For 9 elemental crystals the table gives density and mean nearest-neighbour distance, each value calculated at the PBE+D4 level with CP2K.

| crystal | structure | density (g/cm³) | mean nearest-neighbour distance (Å) |
|---|---|---|---|
| Bi | bcc | 11.41 | 3.41 |
| Bi | Cmce | 11.21 | 3.33 |
| Bi | Pm-3m | 10.27 | 3.23 |
| Sb | Pm-3m | 6.87 | 3.09 |
| Al | fcc | 2.84 | 2.82 |
| As | R-3m | 5.96 | 2.54 |
| P | Cmce | 2.91 | 2.22 |
| S | P3_121 | 2.33 | 2.09 |
| C | diamond | 3.53 | 1.54 |

Of all the crystals here, the mean nearest-neighbour distance is largest for Bi (bcc) (3.41 Å) and smallest for C (1.54 Å). There is a tendency here: where the density is higher, the mean nearest-neighbour distance is usually larger too. An exception is C: its density is higher than that of Al (3.53 g/cm³ against 2.84 g/cm³), yet its mean nearest-neighbour distance is smaller (1.54 Å against 2.82 Å).